Computed density of states near the Fermi level, work function and surface energy for films with (0001) faces

We calculated the density of states near the Fermi level, work function and surface energy of 10 films with (0001) faces with PBEsol, running the calculations in the unnamed plane-wave code. The table gathers the results.

```
crystal       crystal structure    film  DOS within 0.2 eV of the Fermi level (states/eV per atom)  work function (eV)  surface energy (J/m²)
Li2AuP(0001)           P6_3/mmc   7.7 Å                                                      0.096               1.769                    0.4
Ti2O3(0001)                R-3c   4.6 Å                                                      0.615               3.334                    1.3
Lu(0001)                    hcp  13.4 Å                                                      2.209               3.412                    1.3
Cu2Sn3(0001)           P6_3/mmc   6.3 Å                                                      0.603               4.083                    0.8
TaGe2(0001)              P6_222   9.0 Å                                                      0.800               4.412                    2.0
Cu3Sn(0001)            P6_3/mmc   8.5 Å                                                      0.283               4.539                    1.1
Ti(0001)                    hcp   6.9 Å                                                      2.068               4.540                    2.2
Cu(0001)                    hcp   4.1 Å                                                      0.357               4.874                    1.6
Co3Si(0001)            P6_3/mmc   3.9 Å                                                      2.419               5.018                    2.5
Co(0001)                    hcp  13.9 Å                                                      0.859               5.155                    2.5
```

Scanning the work function column, you will find the largest value for Co(0001), at 5.155 eV, and the smallest for Li2AuP(0001), at 1.769 eV. There is a tendency here, though not a strict law. A higher surface energy generally goes with a larger work function. Not every pair follows this rule. Ti2O3(0001) has a higher surface energy than Cu2Sn3(0001) (1.3 J/m² against 0.8 J/m²), yet its work function is smaller: 3.334 eV against 4.083 eV.